# Crystals of space group Pmmm that contain platinum, calculated volume per atom and net spin moment per atom

This page collects calculated volume per atom and net spin moment per atom for 11 crystals of space group Pmmm that contain platinum. The calculations were carried out in the unnamed plane-wave code at the PBEsol level. Unlike the other columns, the mean atomic mass follows directly from the formula.

| crystal | volume per atom (Å³) | net moment per atom (μB) | mean atomic mass (u) |
|---|---|---|---|
| MnCo3Pd2Pt2 | 12.94 | 1.1 | 104 |
| Co3Pt3Mo2 | 13.18 | 0.2 | 119 |
| Fe2Ni3Pt3 | 12.58 | 1.2 | 109 |
| MnFe3Ni2Pt2 | 12.37 | 1.7 | 91 |
| MnFe2Ni5Pt4 | 12.44 | 1.2 | 103 |
| MnFeNi5Pt | 11.42 | 1.2 | 75 |
| Fe3CoNi5Pt3 | 11.95 | 1.2 | 92 |
| Fe2Co3Ni2Pt | 11.26 | 1.5 | 75 |
| CoCuPt2 | 13.12 | 0.7 | 128 |
| MnPd2Pt2Ru3 | 13.78 | 0.1 | 120 |
| Fe3Ni5Pt3Ir | 12.30 | 1.1 | 103 |

In general, the mean atomic mass is higher where the volume per atom is larger. An exception is found for MnCo3Pd2Pt2 and Fe2Ni3Pt3: the volume per atom of MnCo3Pd2Pt2 is larger (12.94 Å³ against 12.58 Å³), yet its mean atomic mass is lower (104 u against 109 u). The 7 crystals that contain iron have a mean volume per atom of 12.05 Å³, the others one of 13.25 Å³. The largest volume per atom in the table is found for MnPd2Pt2Ru3 (13.78 Å³), the smallest for Fe2Co3Ni2Pt (11.26 Å³).